**Calculated substitution energy, maximum atomic spin moment and gap between filled and empty levels for carbon-doped crystals that contain nitrogen**

For 15 carbon-doped crystals that contain nitrogen, the table gives the substitution energy, maximum atomic spin moment and gap between filled and empty levels as calculated with r2SCAN. The calculations were run in VASP 6.6.1.

```
crystal     crystal structure                            defect  substitution energy (eV)  max. spin moment of an atom (μB)  gap between filled and empty levels (eV)
Al5GaN6                  P31m         C-doped, cell of 36 atoms                      4.95                              0.30                                      0.00
Al4GaInN6                  Cm         C-doped, cell of 48 atoms                      4.73                              0.32                                      0.80
AlN                  P6_3/mmc         C-doped, cell of 48 atoms                      4.58                              0.29                                      0.53
GaAl3N4                    Pm         C-doped, cell of 32 atoms                      4.50                              0.33                                      0.60
ScAlGa4N6                  Cm         C-doped, cell of 36 atoms                      4.33                              0.38                                      1.30
BN                          –  C-doped, sheet, cell of 32 atoms                      4.30                              0.32                                      1.30
YSc2N3                 I4/mmm         C-doped, cell of 30 atoms                      4.03                              0.31                                      0.00
AlGa5N6                    R3         C-doped, cell of 48 atoms                      3.92                              0.21                                      0.00
CdSiN2                 Pna2_1         C-doped, cell of 32 atoms                      3.46                              0.30                                      0.58
Si5GeN8                    Pm         C-doped, cell of 42 atoms                      3.45                              0.39                                      1.36
SrMg2N2                  P4mm         C-doped, cell of 40 atoms                      3.42                              0.32                                      0.80
YScInN3                  I4mm         C-doped, cell of 30 atoms                      3.37                              0.35                                      0.30
Sc2GaIn2N5                 Cm         C-doped, cell of 30 atoms                      3.36                              0.28                                      0.31
GaInN2                     Cm         C-doped, cell of 36 atoms                      3.21                              0.31                                      0.44
SiGe5N8                    Pm         C-doped, cell of 28 atoms                      2.85                              0.41                                      1.35
```

On the whole, the maximum atomic spin moment tends to be larger where the gap between filled and empty levels is larger. Compare C-doped CdSiN2 and C-doped YScInN3: the gap between filled and empty levels is larger for C-doped CdSiN2 (0.58 eV, against 0.30 eV), but the maximum atomic spin moment is smaller (0.30 μB, against 0.35 μB). The 3 crystals that contain silicon have a mean gap between filled and empty levels of 1.10 eV, the others one of 0.53 eV.

The defect energies assume neutral defects, with atoms exchanged with the pure elements.